Comparing crystals that contain tantalum by minimum optical phonon frequency, maximum zone-centre phonon frequency without LO shift and density

Here the calculated minimum optical phonon frequency, maximum zone-centre phonon frequency without LO shift and density are shown for 12 crystals that contain tantalum. The values come from CHGNet 0.3.0 calculations carried out in the chgnet package. No calculation is involved in the mean atomic mass, which is obtained from the formula.

| crystal | min. optical phonon at Γ (cm⁻¹) | max. phonon at Γ, no LO shift (cm⁻¹) | density (g/cm³) | mean atomic mass (u) |
|---|---|---|---|---|
| TaW (Cmmm) | 35 | 88.11 | 17.8 | 182.4 |
| TiTa (Cmmm) | 61 | 147.05 | 10.8 | 114.4 |
| TaSi2 (Fddd) | 66 | 295.45 | 8.9 | 79.0 |
| TiTaN2 (P4/mmm) | -134 | 317.76 | 10.4 | 64.2 |
| TaC (P6_3/mmc) | 81 | 442.97 | 12.1 | 96.5 |
| ZrHfTa2O8 (C222) | 52 | 507.82 | 7.6 | 63.3 |
| Ta2NbO6 (P-3m1) | 86 | 555.86 | 9.6 | 61.2 |
| TiTa2NbO8 (Immm) | 21 | 573.12 | 7.4 | 52.6 |
| TaIrO4 (Cmmm) | 37 | 612.01 | 10.4 | 72.9 |
| Ta2O5 (Cmmm) | -52 | 793.39 | 7.4 | 63.1 |
| Ta2MoO8 (Cmm2) | -169 | 859.95 | 6.2 | 53.3 |
| TaVSb2O10 (Amm2) | -53 | 880.91 | 4.5 | 45.4 |

Across most of the table, the crystals with a higher mean atomic mass are the ones with a lower maximum zone-centre phonon frequency without LO shift. One exception is TaIrO4 compared with ZrHfTa2O8: its mean atomic mass is higher, 72.9 u against 63.3 u, but its maximum zone-centre phonon frequency without LO shift of 612.01 cm⁻¹ is higher than the 507.82 cm⁻¹ of ZrHfTa2O8.

The phonon table lists imaginary frequencies as negative numbers. Any negative value therefore indicates that the structure, as it stands, is not stable. These results do not tell whether every crystal listed can actually be made. Some are known only from calculations.